# Calculated effective electron mass, minimum direct gap and effective hole mass for single layers

We calculated effective electron mass, minimum direct gap and effective hole mass for 12 single layers. All values come from PBE calculations carried out in VASP 6.6.1.

```
crystal      electron mass (mₑ)  minimum direct gap (eV)  hole mass (mₑ)
AlInCdSe4                  0.15                    0.439             0.6
Cd2PI                      0.12                    0.597             0.1
LaSnSbTe4                  0.32                    0.699             0.3
BiPTe2Se                   0.08                    0.741             0.3
In2NCl                     0.14                    0.906             0.2
Ge5Sn3Se5S3                0.33                    1.176             0.4
Mo2TeSeS2                  0.67                    1.445             5.9
W2Se3O                     0.81                    1.845             2.7
SbI3                       0.50                    2.355             1.7
YInSe2Cl2                  0.51                    2.436             0.9
Al2NCl                     0.70                    2.634             1.2
MgI2                       0.41                    3.983             0.6
```

Crystals with a larger minimum direct gap tend to have a larger effective electron mass as well, though not in every case. The tendency does not hold for MgI2 and W2Se3O. Although the minimum direct gap of MgI2 is larger (3.983 eV compared with 1.845 eV), its effective electron mass of 0.41 mₑ is smaller than the 0.81 mₑ of W2Se3O. The same kind of deviation appears for BiPTe2Se and AlInCdSe4. With 0.741 eV, BiPTe2Se has the larger minimum direct gap of the two (against 0.439 eV for AlInCdSe4), and yet its effective electron mass of 0.08 mₑ is smaller than the value of 0.15 mₑ for AlInCdSe4. Of all the entries, MgI2 reaches the largest minimum direct gap and AlInCdSe4 the smallest, with 3.983 eV and 0.439 eV respectively.